Table of outward shift of the neighbours, density of states near the Fermi level and maximum shift of a host atom for tin vacancies

Here we look at 10 tin vacancies. Their outward shift of the neighbours, density of states near the Fermi level and maximum shift of a host atom were calculated with PBEsol in the unnamed code and are given in the table.

| crystal | crystal structure | defect | mean outward shift of neighbours (Å) | DOS within 0.4 eV of the Fermi level (states/eV per atom) | max. shift of a host atom (Å) |
|---|---|---|---|---|---|
| Si2Ge7Sn | R3m | Sn vacancy, cell of 39 atoms | -0.57 | 0.186 | 0.67 |
| Co2AuSn | Pmmm | Sn vacancy, +1% biaxial strain in the (100) plane, cell of 31 atoms | -0.17 | 1.193 | 0.27 |
| SnBi | Imm2 | Sn vacancy, +2.4% biaxial strain in the (100) plane, cell of 31 atoms | -0.10 | 0.547 | 0.31 |
| CuAuSn2 | P3m1 | Sn vacancy (site 2 of 6), cell of 35 atoms | -0.05 | 0.360 | 0.06 |
| LaSn3 | Cu3Au type | Sn vacancy, cell of 31 atoms | -0.04 | 0.542 | 0.07 |
| Li3Ag3Sn2 | Pmm2 | Sn vacancy (site 1 of 2), −1% biaxial strain in the (001) plane, cell of 31 atoms | -0.02 | 0.287 | 0.16 |
| Ti3Sn | Cu3Au type | Sn vacancy, cell of 31 atoms | 0.00 | 1.390 | 0.00 |
| Ti2SnC | P6_3/mmc | Sn vacancy, +1.6% biaxial strain in the (0001) plane, cell of 31 atoms | 0.00 | 0.542 | 0.04 |
| Si2GeSnC2 | P3m1 | Sn vacancy, cell of 23 atoms | 0.02 | 0.245 | 0.56 |
| Si4Ge3Sn4C5 | Pm | Sn vacancy (site 1 of 4), cell of 31 atoms | 0.24 | 0.184 | 0.33 |

The highest density of states near the Fermi level belongs to the Sn vacancy in Ti3Sn (1.390 states/eV per atom). The lowest density of states near the Fermi level belongs to the Sn vacancy in Si4Ge3Sn4C5 (0.184 states/eV per atom). Crystals with a larger maximum shift of a host atom mostly have a lower density of states near the Fermi level. The tendency does not hold everywhere. Compare the Sn vacancy in Co2AuSn and the Sn vacancy in CuAuSn2: the maximum shift of a host atom is 0.27 Å for the Sn vacancy in Co2AuSn and 0.06 Å for the Sn vacancy in CuAuSn2, while the density of states near the Fermi level is 1.193 states/eV per atom for the Sn vacancy in Co2AuSn and 0.360 states/eV per atom for the Sn vacancy in CuAuSn2, so the density of states near the Fermi level of the Sn vacancy in Co2AuSn is higher. Averaged over the 3 crystals that contain germanium, the density of states near the Fermi level is 0.205 states/eV per atom. For the rest it is 0.694 states/eV per atom.